### Computed band gap and density of crystals of space group Cm that contain antimony

Each row is one of 10 crystals of space group Cm that contain antimony. The columns hold band gap and density. The values come from r2SCAN calculations run in VASP.

| crystal | band gap (eV) | density (g/cm³) |
|---|---|---|
| MgGe2SnSb4 | 0.0 | 6.04 |
| InB4Sb5 | 0.0 | 6.09 |
| Al2Ga4Sb3N3 | 0.0 | 5.56 |
| Al3Ga4Sb3N4 | 0.0 | 5.56 |
| Ga2SbP | 0.4 | 4.99 |
| Ga2InSbAsP | 0.6 | 5.21 |
| Ga3InSbP3 | 0.8 | 4.75 |
| Al12Sb2AsP9 | 0.8 | 2.89 |
| AlGaIn4Sb2P4 | 0.9 | 4.80 |
| Al5GaSb2As4 | 1.4 | 4.16 |

Crystals with a larger band gap mostly have a lower density. AlGaIn4Sb2P4 and Al12Sb2AsP9 are one exception to this. The band gap of AlGaIn4Sb2P4 is larger (0.9 eV against 0.8 eV). Its density is higher (4.80 g/cm³ against 2.89 g/cm³). For the 3 crystals that contain arsenic, the density averages 4.09 g/cm³. For all others it averages 5.40 g/cm³. The density ranges from 2.89 g/cm³ for Al12Sb2AsP9 to 6.09 g/cm³ for InB4Sb5.